**Crystals of space group Pnnm that contain nitrogen: density of states near the Fermi level and lattice parameter c**

Below are density of states near the Fermi level and lattice parameter c of 7 crystals of space group Pnnm that contain nitrogen. We calculated them with the unnamed code at the r2SCAN level.

| crystal | DOS within 0.2 eV of the Fermi level (states/eV per atom) | c (Å) |
|---|---|---|
| Zr2CN | 0.31 | 3.2322 |
| Hf2CN | 0.27 | 3.1887 |
| NbMoN2 | 0.44 | 2.9154 |
| HfMoN2 | 0.43 | 3.0024 |
| VMoN2 | 0.48 | 2.8024 |
| TiMoN2 | 0.40 | 2.8661 |
| Ti2CN | 0.39 | 2.9773 |

The largest lattice parameter c in the table belongs to Zr2CN, at 3.2322 Å. The smallest belongs to VMoN2, at 2.8024 Å. On the whole, the lattice parameter c is smaller in crystals whose density of states near the Fermi level is higher. The tendency does not hold for Zr2CN compared with Hf2CN. Zr2CN has the higher density of states near the Fermi level, 0.31 states/eV per atom against 0.27 states/eV per atom. Its lattice parameter c of 3.2322 Å is still larger than the 3.1887 Å of Hf2CN. The lattice parameter c goes up and down along Ti2CN 2.9773 Å, Zr2CN 3.2322 Å, Hf2CN 3.1887 Å. 4 crystals in the table contain molybdenum. Their mean lattice parameter c is 2.8966 Å, compared with 3.1327 Å for the remaining ones.